For 11 crystals of space group P4/mmm, the density and mean nearest-neighbour distance were calculated in the unnamed code at the PBEsol level and are listed below.

| crystal | density (g/cm³) | mean nearest-neighbour distance (Å) |
|---|---|---|
| TaNb3 | 10.9 | 2.83 |
| ScTaC2 | 9.2 | 2.23 |
| TiSnPb2O6 | 8.8 | 2.13 |
| HfTiGe2 | 8.5 | 2.63 |
| ZrTi2Pb3O9 | 8.2 | 2.13 |
| CdPbTe2 | 7.9 | 3.11 |
| AlGaNi2 | 7.5 | 2.48 |
| NbSb2O3 | 7.1 | 2.17 |
| BaZrGa2O6 | 6.9 | 2.05 |
| Cd3SnTe2S2 | 6.6 | 2.83 |
| Al7Pb | 4.5 | 2.87 |

Density and mean nearest-neighbour distance do not appear to be related in any clear way here. Of all entries, CdPbTe2 has the largest mean nearest-neighbour distance at 3.11 Å, while BaZrGa2O6 has the smallest at 2.05 Å.